### Effective hole mass, static permittivity and minimum optical phonon frequency for crystals that contain magnesium

This table collects calculated effective hole mass, static permittivity and minimum optical phonon frequency for 11 crystals that contain magnesium, obtained with PBE as implemented in VASP.

| crystal | structure | hole mass (mₑ) | static relative permittivity | min. optical phonon at Γ (cm⁻¹) |
|---|---|---|---|---|
| SrMg2P2 | P-3m1 | 0.34 | 14.5 | 123 |
| MgCd3S4 | Amm2 | 0.42 | 9.1 | 42 |
| Mg3ZnSe4 | P-43m | 0.43 | 8.1 | 77 |
| Y2Mg3As4 | P-43m | 0.49 | 12.0 | 71 |
| Mg2ZnCdS4 | I-42m | 0.51 | 8.1 | 76 |
| MgCdS2 | P3m1 | 0.54 | 8.1 | 65 |
| Mg2ZnO3 | P-3m1 | 1.08 | 15.4 | 130 |
| Mg2SiSnN4 | I-4 | 1.09 | 9.6 | 224 |
| MgZnCl4 | Cmmm | 1.60 | 21.5 | 27 |
| MgBe3O4 | P3m1 | 1.70 | 8.7 | 130 |
| Mg2GeO4 | P-3m1 | 4.61 | 9.0 | 122 |

Between effective hole mass and static permittivity, the table shows no evident trend. A mean static permittivity of 8.4 holds for the 3 crystals that contain sulfur, against 12.3 for all others. Although the effective hole mass of Mg2ZnO3 (1.08 mₑ) is close to that of Mg2SiSnN4 (1.09 mₑ), their static permittivity differs clearly, at 15.4 and 9.6.